The table below lists the change in volume per atom and distance to the site's neighbours of 6 zirconium-doped crystals that contain silver, all calculated with PBEsol in the unnamed plane-wave code.

| crystal | crystal structure | defect | change in volume (%) | mean distance to neighbours (Å) |
|---|---|---|---|---|
| Ti2CuAg | P4mm | Zr-doped, cell of 32 atoms | 1.310 | 2.925 |
| YMgAg | P-62m | Zr-doped, cell of 27 atoms | -1.543 | 3.164 |
| Ag | fcc | Zr-doped, cell of 27 atoms | 1.236 | 2.889 |
| In5AgSe4S4 | P-42m | Zr-doped, cell of 28 atoms | 0.760 | 2.487 |
| TiAg | P4/nmm | Zr-doped, cell of 32 atoms | 1.170 | 2.902 |
| In4CuAg3Te8 | P-4 | Zr-doped, cell of 32 atoms | 0.182 | 2.778 |

Within this set, the change in volume per atom does not follow the distance to the site's neighbours in any obvious way. Across the table, the change in volume per atom ranges from -1.543 % for Zr-doped YMgAg to 1.310 % for Zr-doped Ti2CuAg.